Worked example: change in volume per atom, substitution energy and density of states near the Fermi level of cadmium-doped crystals

The change in volume per atom, substitution energy and density of states near the Fermi level of 9 cadmium-doped crystals were calculated with r2SCAN+rVV10. The program was the unnamed code. The results are in the table.

```
crystal,crystal structure,defect,change in volume (%),substitution energy (eV),DOS within 0.4 eV of the Fermi level (states/eV per atom)
SnO,P4/nmm,"Cd-doped, cell of 32 atoms",-1.8,0.6,0.041
Ge3Sb2Se6,R3m,"Cd-doped, cell of 33 atoms",-0.7,-1.4,0.107
AlAs,NiAs type,"Cd-doped, cell of 48 atoms",1.2,1.2,0.235
Mg3Sc2Ru,P4/mmm,"Cd-doped, cell of 54 atoms",-0.4,-0.2,0.415
ZrAg5,P4/mmm,"Cd-doped, cell of 24 atoms",0.6,-0.2,0.475
Ta2Si,I4/mcm,"Cd-doped, cell of 24 atoms",0.6,2.5,0.515
TiAg,P4/nmm,"Cd-doped, cell of 32 atoms",0.5,-0.1,0.536
Fe,fcc,"Cd-doped, cell of 27 atoms",2.1,1.1,0.842
AlNi7,Fm-3m,"Cd-doped, cell of 32 atoms",1.7,2.4,0.988
```

Of all the crystals, Cd-doped AlNi7 has the highest density of states near the Fermi level. It is 0.988 states/eV per atom. At the other end stands Cd-doped SnO, with 0.041 states/eV per atom. As a rule, the density of states near the Fermi level is higher in the crystals whose change in volume per atom is larger. The rule is not strict. The trend fails for Cd-doped AlAs and Cd-doped TiAg. Their change in volume per atom values are 1.2 % and 0.5 %. Their density of states near the Fermi level values are 0.235 states/eV per atom and 0.536 states/eV per atom. The density of states near the Fermi level of Cd-doped AlAs is lower, although its change in volume per atom is larger.

We treat neutral defects only. Atoms are exchanged with the pure elements, and the energies are given on that basis.